## Computed maximum atomic spin moment, defect formation energy and maximum shift of a host atom in gallium vacancies in crystals that contain nitrogen

The table below lists the maximum atomic spin moment, defect formation energy and maximum shift of a host atom of 15 gallium vacancies in crystals that contain nitrogen, which I calculated with PBEsol in VASP.

| crystal | crystal structure | defect | max. spin moment of an atom (μB) | defect formation energy (eV) | max. shift of a host atom (Å) |
|---|---|---|---|---|---|
| GaAl3N4 | P-42m | Ga vacancy, −3% biaxial strain in the (001) plane, cell of 31 atoms | 0.420 | 7.6 | 0.125 |
| GaAlN2 | P-4m2 | Ga vacancy, cell of 31 atoms | 0.419 | 7.6 | 0.171 |
| AlGa2N3 | Imm2 | Ga vacancy, cell of 29 atoms | 0.428 | 7.6 | 0.188 |
| AlGa5N6 | P31m | Ga vacancy (site 1 of 2), cell of 35 atoms | 0.443 | 7.6 | 0.197 |
| Al4GaN5 | R3m | Ga vacancy, cell of 39 atoms | 0.407 | 7.5 | 0.208 |
| GaN | wurtzite | Ga vacancy, cell of 35 atoms | 0.441 | 7.5 | 0.212 |
| AlGaIn2N4 | I-4 | Ga vacancy, cell of 31 atoms | 0.438 | 7.7 | 0.237 |
| AlGa3In2N6 | Cm | Ga vacancy (site 3 of 3), cell of 23 atoms | 0.486 | 7.4 | 0.246 |
| Ga5InN6 | Cm | Ga vacancy (site 5 of 5), cell of 35 atoms | 0.428 | 7.5 | 0.285 |
| Ga2InN3 | I-4m2 | Ga vacancy, cell of 29 atoms | 0.445 | 7.4 | 0.292 |
| GaInN2 | Cm | Ga vacancy (site 1 of 3), cell of 35 atoms | 0.431 | 7.4 | 0.327 |
| AlGa3In4N8 | P-4 | Ga vacancy (site 2 of 2), cell of 31 atoms | 0.187 | 7.1 | 0.358 |
| ScGaInN3 | Imm2 | Ga vacancy, −2.4% biaxial strain in the (001) plane, cell of 29 atoms | 0.475 | 7.5 | 0.385 |
| GaIn2N3 | Imm2 | Ga vacancy, cell of 29 atoms | 0.434 | 7.5 | 0.405 |
| Sc2GaN3 | P3m1 | Ga vacancy (site 1 of 2), cell of 35 atoms | 0.478 | 6.6 | 0.623 |

As a rough rule, the larger the maximum shift of a host atom, the lower the defect formation energy, with some exceptions. I would point to the Ga vacancy in ScGaInN3 and the Ga vacancy in AlGa3In2N6 as a case that goes against this. Although the Ga vacancy in ScGaInN3 has the larger maximum shift of a host atom (0.385 Å, compared with 0.246 Å), its defect formation energy (7.5 eV) is higher than that of the Ga vacancy in AlGa3In2N6 (7.4 eV). The 8 crystals that contain aluminium have a mean maximum shift of a host atom of 0.216 Å, the others one of 0.361 Å. The maximum shift of a host atom ranges from 0.125 Å for the Ga vacancy in GaAl3N4 up to 0.623 Å for the Ga vacancy in Sc2GaN3. All defects here carry no charge. Their energies assume that atoms are exchanged with the pure elements.